**Crystals that contain aluminium and their calculated density and volume per atom**

In the table below are the density and volume per atom of 19 crystals that contain aluminium. These values were not taken from elsewhere but calculated by us with MACE-MPA-0 in MACE. Unlike the other columns, the mean atomic mass was not calculated but taken from the formula of each crystal.

| crystal | structure | mean atomic mass (u) | density (g/cm³) | volume per atom (Å³) |
|---|---|---|---|---|
| Li3Al2 | R-3m | 15.0 | 1.6 | 15.923 |
| Al2B4PN5 | C222 | 16.5 | 3.2 | 8.498 |
| Al2O3 | Pbcn | 20.4 | 4.0 | 8.536 |
| Al2O3 | P3_121 | 20.4 | 2.7 | 12.590 |
| LiAl3 | Cu3Au type | 22.0 | 2.2 | 16.367 |
| CrAl3O6 | R3 | 22.9 | 4.2 | 9.132 |
| ScAlN2 | C2/m | 25.0 | 4.1 | 10.041 |
| AlGa2BN4 | Pm | 29.2 | 4.9 | 9.797 |
| YAlO3 | cubic perovskite | 32.8 | 5.3 | 10.225 |
| LaSc2AlO6 | R3 | 35.2 | 4.8 | 12.244 |
| Al3Cu | P-6m2 | 36.1 | 4.0 | 15.016 |
| TiAl | WC type | 37.4 | 3.8 | 16.474 |
| Al10Cu4Ru | R-3m | 41.7 | 4.2 | 16.362 |
| AlCuAs2P2 | C2 | 50.4 | 4.3 | 19.449 |
| Al3Ga3As4N2 | P3m1 | 51.5 | 4.5 | 18.949 |
| Al5GaAs6 | P31m | 54.5 | 3.8 | 23.556 |
| Al4Co2NiPt | P4/mmm | 59.9 | 8.0 | 12.429 |
| GdAl3Ag | I4mm | 69.2 | 5.7 | 20.068 |
| Ta2Al | P4_2/mnm | 129.6 | 12.5 | 17.166 |

There is a general tendency for the volume per atom to be larger where the mean atomic mass is higher, even if not every crystal follows it. The comparison between AlGa2BN4 and Li3Al2 runs the other way. Although the mean atomic mass of AlGa2BN4 is higher, at 29.2 u against 15.0 u, its volume per atom is smaller, at 9.797 Å³ against 15.923 Å³. Among these crystals, Al5GaAs6 has the largest volume per atom, at 23.556 Å³, while Al2B4PN5 has the smallest, at 8.498 Å³. On average, the volume per atom is 20.651 Å³ among the 3 crystals that contain arsenic, compared with 13.179 Å³ among the rest of the table.

Calculations of this kind do not show whether all of these crystals can actually be made, and some of them exist only on paper.